Table of formation energy and Fermi velocity: crystals of space group R-3m

The table gives formation energy and Fermi velocity for 13 crystals of space group R-3m, calculated with PBE in ABINIT. Unlike the other columns, mean atomic mass follows from the formula alone.

| crystal | formation energy (eV/atom) | mean Fermi velocity (×10⁵ m/s) | mean atomic mass (u) |
|---|---|---|---|
| TaV | 0.323 | 3.6 | 115.9 |
| ReMo | 0.213 | 6.3 | 141.1 |
| NiRu | 0.157 | 3.5 | 79.9 |
| RuMo | 0.127 | 5.4 | 98.5 |
| AuPd3 | -0.011 | 2.6 | 129.1 |
| Ag3Au | -0.024 | 13.1 | 130.1 |
| TaAl | -0.072 | 4.7 | 104.0 |
| GaAuTe2 | -0.121 | 8.1 | 130.5 |
| Ti2Ge | -0.132 | 1.9 | 56.1 |
| Ti2Si | -0.183 | 2.1 | 41.3 |
| Ti2C | -0.689 | 2.9 | 35.9 |
| CaZrSb2 | -0.811 | 5.8 | 93.7 |
| CaZrAs2 | -1.192 | 5.8 | 70.3 |

A higher mean atomic mass tends to go with a higher Fermi velocity, though not in every case. Not every pair follows the tendency. AuPd3 has a higher mean atomic mass than CaZrAs2 (129.1 u and 70.3 u), but its Fermi velocity is lower (2.6 ×10⁵ m/s and 5.8 ×10⁵ m/s). AuPd3 (129.1 u) and GaAuTe2 (130.5 u) are close in mean atomic mass, yet their Fermi velocity values, 2.6 ×10⁵ m/s and 8.1 ×10⁵ m/s, differ clearly. Among the crystals, the 3 that contain gold average 7.9 ×10⁵ m/s in Fermi velocity. The others average 4.2 ×10⁵ m/s.